# Densities of crystals of two elements

Using VASP 6.6.1 with r2SCANh, the densities were calculated for 18 crystals of two elements, and the results are collected in the table below. It should be said that the mean atomic mass is taken from the formula and not from the calculations.

```
crystal,density (g/cm³),mean atomic mass (u)
PtB (rock salt),15.0,103
WSe2 (P6_3/mmc),9.2,114
PtSe2 (CdI2 type),8.9,118
TlB (zinc blende),8.8,108
AgBr (rock salt),6.4,94
CdSe (zinc blende),5.5,96
MnO (rock salt),5.4,35
SrO (rock salt),5.0,52
SrO (P6_3/mmc),4.2,52
NaI (rock salt),3.7,75
RbBr (rock salt),3.3,83
SiC (wurtzite),3.2,20
KI (rock salt),3.1,83
SrCl2 (fluorite),3.1,53
RbCl (rock salt),2.8,60
NaCl (rock salt),2.2,29
KCl (rock salt),2.0,37
KCl (zinc blende),1.4,37
```

Crystals with a higher mean atomic mass mostly have a higher density as well, although this is a tendency and not a strict rule. An exception is KI: its mean atomic mass is higher than that of MnO (83 u against 35 u), yet its density is lower (3.1 g/cm³ against 5.4 g/cm³). The heavier atoms of KI would on their own raise the density, but they take up more room, at 44.53 Å³ per atom against 11.00 Å³ for MnO. As density is the mean atomic mass divided by the volume per atom, this is why KI ends up the less dense of the two. The 5 crystals that contain chlorine have a mean density of 2.3 g/cm³, while the others have a mean density of 6.3 g/cm³. The series NaCl 2.2 g/cm³, KCl (rock salt) 2.0 g/cm³, RbCl 2.8 g/cm³ changes only one element, which moves down a group of the periodic table. The density does not change in a single direction along it.